Crystals that contain oxygen compared by formation energy, Debye temperature and elastic constant C13

Here we collect calculated formation energy, Debye temperature and elastic constant C13 for 10 crystals that contain oxygen. The calculations used MACE-MPA-0+D3(BJ) and were run in MACE 0.3.16.

```
crystal,structure,formation energy (eV/atom),elastic Debye temperature (K),C13 (GPa)
YAl2CNO,R-3m,-1.66,728,80
SnSiO4,I-4,-2.23,274,20
ScAlBi2O6,P-6m2,-2.35,353,111
LaTaGe2O8,I-4m2,-2.52,464,132
ScAlIn2O6,P-6m2,-2.60,518,104
YGaO3,P3m1,-2.75,361,62
Sc2GaInO6,P-6m2,-2.76,512,114
LiTaO3,R3c,-2.93,522,82
MgTiO3,R3c,-3.16,699,92
PaYO4,I4_1/amd,-3.96,432,110
```

LaTaGe2O8 has the highest elastic constant C13 in the table (132 GPa), and SnSiO4 the lowest (20 GPa). For this set of crystals, the formation energy does not follow the elastic constant C13 in any obvious way. Compare ScAlBi2O6 and PaYO4. Their elastic constants C13 are almost equal, 111 GPa and 110 GPa, while the formation energy is -2.35 eV/atom for ScAlBi2O6 and -3.96 eV/atom for PaYO4.